## Calculated gap between filled and empty levels and maximum atomic spin moment of point defects in crystals that contain oxygen

For this exercise we took 6 point defects in crystals that contain oxygen and calculated their gap between filled and empty levels and maximum atomic spin moment with rev-vdW-DF2, using VASP 6.6.1. The results are in the table. We did not relax the structures in this step. They had already been relaxed with PBEsol.

<table>
<tr><th>crystal</th><th>crystal structure</th><th>defect</th><th>gap between filled and empty levels (eV)</th><th>max. spin moment of an atom (μB)</th></tr>
<tr><td>TiMnO3</td><td>R3c</td><td>Ag-doped, cell of 40 atoms</td><td>0.000</td><td>4.151</td></tr>
<tr><td>Sr2NiMoO6</td><td>I4/m</td><td>In-doped, cell of 40 atoms</td><td>0.000</td><td>1.436</td></tr>
<tr><td>TeSO6</td><td>R-3</td><td>Nb-doped, cell of 32 atoms</td><td>0.000</td><td>0.056</td></tr>
<tr><td>HfO2</td><td>P2_1/c</td><td>Cu-doped, cell of 24 atoms</td><td>0.133</td><td>0.370</td></tr>
<tr><td>SiO2</td><td>C2</td><td>Si vacancy (site 1 of 2), cell of 35 atoms</td><td>0.513</td><td>0.549</td></tr>
<tr><td>SrO2</td><td>Cmcm</td><td>Sc-doped, cell of 48 atoms</td><td>0.539</td><td>0.508</td></tr>
</table>

In this set of crystals, the maximum atomic spin moment told us little about the gap between filled and empty levels. We saw no clear pattern between them.